For 11 crystals that contain rhodium, we calculated the net spin moment per atom, volume per atom and formation energy with PBE+U, using VASP 6.6.1, and collect the results here. The mean atomic mass is not a calculated result but follows from the formula.

| crystal | structure | net moment per atom (μB) | volume per atom (Å³) | mean atomic mass (u) | formation energy (eV/atom) |
|---|---|---|---|---|---|
| LiFe2Rh3O8 | R3m | 0.0 | 11.1 | 40 | -1.483 |
| Mg3NiRhO6 | R-3c | 0.1 | 11.3 | 30 | -1.971 |
| LiFeRhF6 | P4_2nm | 0.4 | 12.0 | 31 | -2.438 |
| Ba3CrRh2O9 | P6_3/mmc | 0.0 | 13.6 | 54 | -2.259 |
| MnAgRhF6 | P4_2nm | 0.0 | 14.5 | 42 | -2.087 |
| Gd2Y6Rh5B12 | C2/m | 0.6 | 14.6 | 60 | -0.453 |
| Eu2LuRh3Si8 | Immm | 1.0 | 17.0 | 72 | -0.522 |
| GdHg3Rh3Ge4 | P-6m2 | 0.7 | 18.9 | 123 | -0.138 |
| GdAg12Rh | Fm-3c | 0.5 | 19.7 | 111 | 0.043 |
| Eu2RhRuGe2 | Pmc2_1 | 2.4 | 20.5 | 109 | -0.500 |
| EuRh6Pb6 | Cmcm | 0.5 | 20.6 | 155 | -0.138 |

- As the volume per atom rises, the mean atomic mass mostly rises too, though not in every case.
- Eu2RhRuGe2 runs against this trend: its volume per atom is larger than that of GdHg3Rh3Ge4 (20.5 Å³ against 18.9 Å³), yet its mean atomic mass, at 109 u, is lower than the 123 u of GdHg3Rh3Ge4.
- The 3 crystals that contain oxygen have a mean volume per atom of 12.0 Å³, the others 17.2 Å³.
- The largest volume per atom in the table belongs to EuRh6Pb6 (20.6 Å³), the smallest to LiFe2Rh3O8 (11.1 Å³).